The table lists volume per atom and formation energy for 7 crystals that contain sulfur, calculated with PET-MAD-S 1.6 in UPET. Mean atomic mass comes from the formula alone, not from the calculations. Caveat: the calculations say nothing on whether all these crystals can be made, and some are paper crystals only.

| crystal | structure | mean atomic mass (u) | volume per atom (Å³) | formation energy (eV/atom) |
|---|---|---|---|---|
| GaW4S8 | F-43m | 81.66 | 17.7 | -0.8231 |
| Ti2WSnS8 | C2/m | 54.56 | 20.5 | -1.0257 |
| Zr3PtS8 | R-3m | 60.44 | 22.9 | -1.4068 |
| TiAg4Se2S2 | P-42_1m | 77.93 | 23.4 | -0.5338 |
| Hg2TeS | Fmmm | 140.21 | 26.2 | 0.1132 |
| Cd4Se3S | P3m1 | 89.83 | 27.9 | -0.7753 |
| Cd3TeSeS | Cm | 95.98 | 29.6 | -0.7067 |

The formation energy and the mean atomic mass tend to rise together, with some exceptions. TiAg4Se2S2 and Cd4Se3S run against this: TiAg4Se2S2 has the higher formation energy (-0.5338 eV/atom against -0.7753 eV/atom), yet its mean atomic mass is lower, 77.93 u against 89.83 u.